Results for crystals that contain gallium: band gaps

Below are 20 crystals that contain gallium with their band gaps. The values come from calculations with PBE0, run in VASP. Before these calculations, all crystal structures had been relaxed with PBE. The mean atomic mass was not calculated with the other values. It is taken from the formula.

| crystal | structure | band gap (eV) | mean atomic mass (u) |
|---|---|---|---|
| AlGaAsP | R3m | 2.6 | 51 |
| AlGaSbP | Pm | 1.6 | 62 |
| ScGa3O6 | R3 | 5.4 | 35 |
| AlGa2Cu3O6 | C2/m | 3.3 | 38 |
| ScAl2GaO6 | R3 | 7.0 | 26 |
| AlGa3P4 | P-43m | 3.0 | 45 |
| GaInAs2 | P-4m2 | 1.0 | 84 |
| Al5GaAsP5 | Pmm2 | 2.9 | 36 |
| Al5GaN6 | Cm | 5.7 | 24 |
| Al5GaN6 | P31m | 5.7 | 24 |
| Al2GaInAsP3 | Cm | 2.5 | 51 |
| AlGa2Sb3 | Cm | 1.4 | 89 |
| Ga4Te2SeS | Pm | 2.2 | 81 |
| AlGaO3 | Cm | 5.6 | 29 |
| VGaO4 | I-4m2 | 2.2 | 31 |
| Al3GaSb4 | P-43m | 1.8 | 80 |
| GaInCu2O4 | Pnnm | 2.5 | 47 |
| Al2Ga3As5 | I-4m2 | 2.0 | 64 |
| GaN | zinc blende | 3.5 | 42 |
| AlGaInN3 | Cc | 3.4 | 42 |

A larger band gap goes with a lower mean atomic mass in most cases here. An exception is AlGa3P4. It has a larger band gap than VGaO4 (3.0 eV and 2.2 eV), yet a higher mean atomic mass (45 u and 31 u). Not all of these crystals may be possible to make. The calculations do not show this. Some are known only on paper.